Density of states near the Fermi level, maximum zone-centre phonon frequency without LO shift and mean nearest-neighbour distance of crystals of space group I4/mmm that contain phosphorus

Each row gives one of 7 crystals of space group I4/mmm that contain phosphorus. The columns hold the density of states near the Fermi level, maximum zone-centre phonon frequency without LO shift and mean nearest-neighbour distance, as calculated with PBEsol in the unnamed code.

```
crystal  DOS within 0.2 eV of the Fermi level (states/eV per atom)  max. phonon at Γ, no LO shift (cm⁻¹)  mean nearest-neighbour distance (Å)
Sc2PC2                                                        0.29                                 913.7                                1.929
YRu2P2                                                        0.37                                 433.5                                2.478
CaFe2P2                                                       0.41                                 427.0                                2.342
YNi2P2                                                        0.30                                 405.4                                2.385
CsCr2P2                                                       0.58                                 404.0                                2.571
LiMg2P2                                                       0.36                                 345.2                                2.631
YAg2P2                                                        0.38                                 321.8                                2.591
```

The mean nearest-neighbour distance ranges from 1.929 Å for Sc2PC2 to 2.631 Å for LiMg2P2. Where the mean nearest-neighbour distance is larger, the maximum zone-centre phonon frequency without LO shift is mostly lower. YRu2P2 and CaFe2P2 do not fit the tendency. The mean nearest-neighbour distance is 2.478 Å for YRu2P2 and 2.342 Å for CaFe2P2. The maximum zone-centre phonon frequency without LO shift is 433.5 cm⁻¹ for YRu2P2 and 427.0 cm⁻¹ for CaFe2P2, so the maximum zone-centre phonon frequency without LO shift of YRu2P2 is higher.